## Calculated net spin moment per atom and formation energy of crystals that contain tin

In the following table, 6 crystals that contain tin are compared by their net spin moment per atom and formation energy, each value calculated with PBE in Quantum ESPRESSO.

```
crystal      structure  net moment per atom (μB)  formation energy (eV/atom)
MnRh2Sn        Heusler                       1.2                       −0.43
ScMn3Fe3Sn6       P6mm                       1.1                       −0.10
Mn3Cu3Sn2        P-3m1                       1.1                        0.09
Fe3CoNi2Sn6       Cmmm                       0.5                       −0.08
FeNiSn2         P6/mmm                       0.5                       −0.10
Sr2RuSnO6         I4/m                       0.2                       −1.94
```

Mn3Cu3Sn2 has the highest formation energy in the table, 0.09 eV/atom, and Sr2RuSnO6 the lowest formation energy, −1.94 eV/atom. Here, net spin moment per atom and formation energy vary without any clear connection between them. Averaged over the 3 crystals that contain iron, the formation energy is −0.09 eV/atom. For the remaining crystals the mean is −0.76 eV/atom.